Maximum atomic spin moment and substitution energy for titanium-doped crystals

For 10 titanium-doped crystals, the table lists maximum atomic spin moment and substitution energy as calculated at the PBEsol level in the unnamed plane-wave code.

```json
[
  {"crystal": "CaF2", "crystal structure": "fluorite", "defect": "Ti-doped, cell of 48 atoms", "max. spin moment of an atom (μB)": 1.56, "substitution energy (eV)": 3.96},
  {"crystal": "VO2", "crystal structure": "P4_2/mnm", "defect": "Ti-doped, cell of 24 atoms", "max. spin moment of an atom (μB)": 0.92, "substitution energy (eV)": -1.84},
  {"crystal": "InAg2BSe4", "crystal structure": "I-4", "defect": "Ti-doped, cell of 32 atoms", "max. spin moment of an atom (μB)": 0.74, "substitution energy (eV)": -0.72},
  {"crystal": "VSe2", "crystal structure": "–", "defect": "Ti-doped, sheet, cell of 36 atoms", "max. spin moment of an atom (μB)": 0.69, "substitution energy (eV)": -1.23},
  {"crystal": "GaP", "crystal structure": "wurtzite", "defect": "Ti-doped, cell of 36 atoms", "max. spin moment of an atom (μB)": 0.64, "substitution energy (eV)": 0.60},
  {"crystal": "InCuSe2", "crystal structure": "I-42d", "defect": "Ti-doped, cell of 32 atoms", "max. spin moment of an atom (μB)": 0.63, "substitution energy (eV)": -0.47},
  {"crystal": "Al6GaP7", "crystal structure": "Cm", "defect": "Ti-doped, cell of 42 atoms", "max. spin moment of an atom (μB)": 0.62, "substitution energy (eV)": 1.03},
  {"crystal": "Na3VO4", "crystal structure": "I-42m", "defect": "Ti-doped, cell of 32 atoms", "max. spin moment of an atom (μB)": 0.19, "substitution energy (eV)": 1.64},
  {"crystal": "Co3W", "crystal structure": "P6_3/mmc", "defect": "Ti-doped, cell of 24 atoms", "max. spin moment of an atom (μB)": 0.14, "substitution energy (eV)": -0.87},
  {"crystal": "TaNbO5", "crystal structure": "P1", "defect": "Ti-doped, cell of 42 atoms", "max. spin moment of an atom (μB)": 0.08, "substitution energy (eV)": 1.69}
]
```

Ti-doped CaF2 has the highest substitution energy in the table, at 3.96 eV, and Ti-doped VO2 the lowest, at -1.84 eV. I see no clear relation between maximum atomic spin moment and substitution energy in this table. Taking only the 3 crystals that contain selenium, the mean substitution energy is -0.81 eV, compared with 0.89 eV for all other entries. I treat the defects as neutral and give their energies for atoms exchanged with the pure elements.